### Crystals of space group R-3m that contain silver: calculated mean nearest-neighbour distance and density of states near the Fermi level

In a series of SIESTA calculations with vdW-DF-cx, the mean nearest-neighbour distance and density of states near the Fermi level were determined for 6 crystals of space group R-3m that contain silver, and the table summarizes the outcome. No calculation was needed for the mean atomic mass, which is obtained directly from the chemical formula.

```json
[
  {"crystal": "LiAg", "mean nearest-neighbour distance (Å)": 2.770, "mean atomic mass (u)": 57, "DOS within 0.2 eV of the Fermi level (states/eV per atom)": 0.3},
  {"crystal": "Lu4Ag2AuRu", "mean nearest-neighbour distance (Å)": 2.906, "mean atomic mass (u)": 152, "DOS within 0.2 eV of the Fermi level (states/eV per atom)": 0.6},
  {"crystal": "Lu4Ag2AuPt", "mean nearest-neighbour distance (Å)": 2.967, "mean atomic mass (u)": 163, "DOS within 0.2 eV of the Fermi level (states/eV per atom)": 0.5},
  {"crystal": "Lu4Ag2AuIr", "mean nearest-neighbour distance (Å)": 2.927, "mean atomic mass (u)": 163, "DOS within 0.2 eV of the Fermi level (states/eV per atom)": 0.6},
  {"crystal": "ZnAg", "mean nearest-neighbour distance (Å)": 2.771, "mean atomic mass (u)": 87, "DOS within 0.2 eV of the Fermi level (states/eV per atom)": 0.3},
  {"crystal": "CuAg", "mean nearest-neighbour distance (Å)": 2.706, "mean atomic mass (u)": 86, "DOS within 0.2 eV of the Fermi level (states/eV per atom)": 0.3}
]
```

On the whole, the mean atomic mass is higher where the mean nearest-neighbour distance is larger, even if not every pair of crystals follows this pattern. One pair that departs from this trend is LiAg and CuAg. Although the mean nearest-neighbour distance of LiAg is larger (2.770 Å compared with 2.706 Å), its mean atomic mass of 57 u is lower than the 86 u found for CuAg. The mean nearest-neighbour distance of Lu4Ag2AuPt, 2.967 Å, is the largest in the set, whereas that of CuAg, 2.706 Å, is the smallest.